The table contains 9 crystals of space group P4/nmm together with their density and volume per atom, which were calculated with PBE in SIESTA. The column with the mean atomic mass was added from the formulas and was not an output of the calculations.

```
crystal,density (g/cm³),mean atomic mass (u),volume per atom (Å³)
KLiSe,2.764,42,25.037
LaZnSbSe,6.332,101,26.554
LaZnSbO,6.498,86,21.851
Hf2Sb,11.862,160,22.339
LaZnSbS,5.858,90,25.377
ZrPbS,8.088,110,22.617
NiRhAs,9.590,79,13.652
ZrCuSiAs,6.470,64,16.541
NiPd2RuGe2,9.606,86,14.919
```

The volume per atom ranged from 13.652 Å³ for NiRhAs to 26.554 Å³ for LaZnSbSe. Crystals with a larger volume per atom tended to have a lower density. LaZnSbSe and KLiSe went against this. With 26.554 Å³, LaZnSbSe had a larger volume per atom than KLiSe, which had 25.037 Å³. Even so, the density of LaZnSbSe, 6.332 g/cm³, was higher than that of KLiSe, 2.764 g/cm³. Although LaZnSbSe had the larger volume per atom, it was denser than KLiSe because its atoms were heavier on average, 101 u against 42 u. The mean volume per atom was 24.030 Å³ for the 4 crystals that contain antimony and 18.553 Å³ for the remaining ones.